### Volume per atom, density and band gap for a set of crystals of space group C2/m

Below are 8 crystals of space group C2/m with their volume per atom, density and band gap. Each value was calculated in CP2K with PBE+D3(BJ).

```
crystal    volume per atom (Å³)  density (g/cm³)  band gap (eV)
LiBiI4                     36.5            5.491            2.0
K4AgAuBi2                  34.2            5.341            1.1
BiSb3Te6                   32.4            6.865            0.0
Te                         31.7            6.676            0.0
LiBiBr4                    29.6            5.003            2.4
LiBiCl4                    25.5            3.890            2.8
SnSeS                      24.3            5.240            0.5
Se                         22.2            5.919            0.0
```

Crystals with a larger band gap mostly have a lower density. There are exceptions. LiBiI4 is an exception. Its band gap is larger than that of SnSeS (2.0 eV against 0.5 eV). Yet its density is higher: 5.491 g/cm³ against 5.240 g/cm³. The band gap decreases step by step down the group: LiBiCl4 2.8 eV, LiBiBr4 2.4 eV, LiBiI4 2.0 eV.